Crystals that contain tellurium: median optical transition energy, reflectance at 589 nm and effective electron mass

Below are 8 crystals that contain tellurium. The median optical transition energy, reflectance at 589 nm and effective electron mass shown for them are PBEsol results from GPAW.

\begin{tabular}{lrrrr}
\hline
crystal & structure & median optical transition energy (eV) & reflectance at 589 nm (\%) & electron mass (mₑ) \\
\hline
Ga2TeS2 & I4\_1md & 4.889 & 29 & 0.37 \\
AlGaTeSeS & Cc & 4.978 & 28 & 0.36 \\
AlGaTeS2 & Imm2 & 5.127 & 27 & 0.34 \\
Al3GaTe2Se2S2 & P1 & 5.091 & 26 & 0.35 \\
Al2TeS2 & I4\_1md & 5.415 & 24 & 0.37 \\
Bi2TeO6 & Cmce & 6.444 & 23 & 0.46 \\
TeO2 & P4\_12\_12 & 5.726 & 21 & 0.88 \\
CuTeCN & P6\_3mc & 4.460 & 21 & 0.65 \\
\hline
\end{tabular}

Take the 4 crystals that contain gallium as one group. Their reflectance at 589 nm averages 28 %. Everything else averages 22 %. Now compare the reflectance at 589 nm with the effective electron mass. Crystals whose reflectance at 589 nm is higher mostly have a smaller effective electron mass. This is a tendency, not a strict rule. Compare Ga2TeS2 with Al3GaTe2Se2S2. The reflectance at 589 nm is 29 % for Ga2TeS2 and 26 % for Al3GaTe2Se2S2. The effective electron mass is 0.37 mₑ for Ga2TeS2 and 0.35 mₑ for Al3GaTe2Se2S2. So here the trend breaks, since the effective electron mass of Ga2TeS2 is larger.